## Calculated distance to the site's neighbours and change in volume per atom of point defects in crystals that contain cadmium

We report the distance to the site's neighbours and change in volume per atom of 6 point defects in crystals that contain cadmium, calculated at the r2SCAN level with the unnamed code.

| crystal | crystal structure | defect | mean distance to neighbours (Å) | change in volume (%) |
|---|---|---|---|---|
| Mg2ZnCdO4 | P3m1 | N-doped, cell of 32 atoms | 2.012 | -0.3 |
| CdSbO3 | R3 | Ga-doped, cell of 40 atoms | 2.099 | -1.5 |
| CaCdC2O6 | R-3 | Ag-doped, cell of 40 atoms | 2.338 | -0.7 |
| Cd3As2 | P4_2/nmc | S-doped, cell of 40 atoms | 2.850 | 0.2 |
| ThCd2 | P6/mmm | 8.33% In | 2.951 | 0.4 |
| CdS | zinc blende | 3.7% I | 2.976 | 2.1 |

The distance to the site's neighbours and the change in volume per atom broadly rise together: where the distance to the site's neighbours is larger, the change in volume per atom is mostly larger. Compare Ga-doped CdSbO3 and N-doped Mg2ZnCdO4: the distance to the site's neighbours is larger for Ga-doped CdSbO3 (2.099 Å against 2.012 Å), while the change in volume per atom of Ga-doped CdSbO3 is smaller (-1.5 % against -0.3 %).